## Crystals of three elements: density, maximum zone-centre phonon frequency without LO shift and volume per atom

Below are 12 crystals of three elements with their density, maximum zone-centre phonon frequency without LO shift and volume per atom. All values come from PBE calculations run in VASP.

```
crystal           density (g/cm³)  max. phonon at Γ, no LO shift (cm⁻¹)  volume per atom (Å³)
Y2Si2O7 (C2/m)               3.92                               1049.40                 13.32
HfSi5C6 (P3m1)               4.76                                887.60                 11.37
GaSbN2 (R3m)                 5.32                                633.47                 17.13
ScIn3N4 (P-43m)              5.88                                592.50                 15.72
LuClO (P4/nmm)               6.50                                573.47                 19.13
LiAlAg2 (P4/mmm)             6.48                                353.08                 16.00
Mg2HgSe3 (P-3m1)             6.05                                288.46                 22.25
Cs2GeCl6 (Fm-3m)             3.09                                282.08                 32.92
MgHf2Nb (Pmm2)               9.35                                258.73                 21.05
Cs3Sb2I9 (P-3m1)             4.28                                157.66                 49.42
Cs2BrF (R-3m)                3.97                                140.70                 38.11
ZnSnTe2 (P4/mmm)             6.89                                 96.05                 26.48
```

Across the table the maximum zone-centre phonon frequency without LO shift ranges from 96.05 cm⁻¹ for ZnSnTe2 to 1049.40 cm⁻¹ for Y2Si2O7. The maximum zone-centre phonon frequency without LO shift and the volume per atom tend to move in opposite directions: where the maximum zone-centre phonon frequency without LO shift is higher, the volume per atom is usually smaller. Compare Cs3Sb2I9 and ZnSnTe2: the maximum zone-centre phonon frequency without LO shift of Cs3Sb2I9 is higher (157.66 cm⁻¹ against 96.05 cm⁻¹), while its volume per atom of 49.42 Å³ is larger than the 26.48 Å³ of ZnSnTe2.